Maximum gap near the Fermi level, distance to the site's neighbours and change in volume per atom of indium-doped crystals

The table lists the maximum gap near the Fermi level, distance to the site's neighbours and change in volume per atom of 7 indium-doped crystals, which we calculate with r2SCAN in the unnamed code.

| crystal | crystal structure | defect | max. gap near the Fermi level (eV) | mean distance to neighbours (Å) | change in volume (%) |
|---|---|---|---|---|---|
| Ge3SnTe3Se | Pm | In-doped, cell of 32 atoms | 0.309 | 3.1191 | -0.8 |
| BaSn3S4 | Pm | In-doped, cell of 32 atoms | 0.785 | 2.6136 | -0.4 |
| CdSbO3 | R3 | In-doped, cell of 40 atoms | 1.258 | 2.1827 | 0.1 |
| SrSnO3 | Pnma | In-doped, cell of 40 atoms | 2.771 | 2.1353 | 1.1 |
| Zn2SiO4 | I-42d | In-doped, cell of 42 atoms | 2.882 | 2.1307 | 2.4 |
| Sc2AlGaN4 | I-4 | In-doped, cell of 32 atoms | 3.170 | 2.1433 | 2.5 |
| MgSiO3 | R-3 | In-doped, cell of 40 atoms | 5.614 | 2.0899 | 4.2 |

The maximum gap near the Fermi level ranges from 0.309 eV for In-doped Ge3SnTe3Se to 5.614 eV for In-doped MgSiO3. The ranking by change in volume per atom and the ranking by maximum gap near the Fermi level coincide throughout the table. Averaged over the 3 crystals that contain tin, the maximum gap near the Fermi level is 1.288 eV, compared with 3.231 eV for the rest.